# Calculated density, mean nearest-neighbour distance, Fermi velocity and lattice parameter c of crystals with the hcp structure

TPSS calculations in VASP gave the density, mean nearest-neighbour distance, Fermi velocity and lattice parameter c listed here for 9 crystals with the hcp structure.

| crystal | density (g/cm³) | mean nearest-neighbour distance (Å) | mean Fermi velocity (×10⁵ m/s) | c (Å) |
|---|---|---|---|---|
| Y | 4.56 | 3.519 | 2.7 | 5.646 |
| Sn | 7.33 | 3.318 | 12.2 | 5.343 |
| Nb | 8.40 | 2.859 | 4.7 | 5.189 |
| Mg | 1.77 | 3.178 | 10.2 | 5.187 |
| Pd | 11.82 | 2.739 | 2.5 | 4.599 |
| Ir | 22.17 | 2.726 | 5.3 | 4.443 |
| Cr | 7.48 | 2.456 | 3.4 | 4.419 |
| Rh | 12.32 | 2.685 | 4.0 | 4.365 |
| Ru | 12.34 | 2.652 | 6.8 | 4.285 |

The largest mean nearest-neighbour distance belongs to Y (3.519 Å), the smallest to Cr (2.456 Å). Broadly, mean nearest-neighbour distance and lattice parameter c rise together, so a larger mean nearest-neighbour distance usually means a larger lattice parameter c. Mg goes against this: its mean nearest-neighbour distance is larger than that of Nb (3.178 Å against 2.859 Å), yet its lattice parameter c is smaller (5.187 Å against 5.189 Å).